**Films that contain germanium: band gap and ionisation energy**

11 films that contain germanium listed. Their band gap and ionisation energy were calculated with HSE06@PBE, run in GPAW. Before these runs, all structures were relaxed with PBEsol.

```
crystal,crystal structure,film,band gap (eV),ionisation energy (eV)
Ge5Te4S(010),Cm,4.1 Å,0.9,4.715
GeSnTeS(11-20),R3m,8.2 Å,1.1,4.872
Si3Ge(010),Imm2,"6.4 Å, H-capped",1.7,4.978
SiGe(010),Imm2,"5.9 Å, H-capped",2.1,5.048
MgGeN2(100),Pna2_1,5.5 Å,2.7,5.799
GeSe2(110),I-42d,8.1 Å,2.4,6.667
ZnGeN2(010),P2_1/c,9.6 Å,2.9,6.817
GeTe2O6(010),P2_1/c,10.3 Å,4.0,7.873
MgZnGe3O8(100),–,"10 Å, Zn at the surface",5.0,8.276
CaLi2GeO4(100),I-42m,12.8 Å,5.3,8.394
GeO2(001),Pbcn,9.6 Å,4.2,8.934
```

The ionisation energy of GeO2(001) is the highest here, 8.934 eV. That of Ge5Te4S(010) is the lowest, 4.715 eV. Most crystals here follow one pattern. The higher the ionisation energy, the larger the band gap. A few break it.

One case that does not fit: GeSe2(110) against MgGeN2(100). The ionisation energy of GeSe2(110) is higher (6.667 eV against 5.799 eV). Its band gap is smaller (2.4 eV against 2.7 eV). The 4 crystals that contain oxygen average 8.369 eV in ionisation energy. The others average 5.557 eV.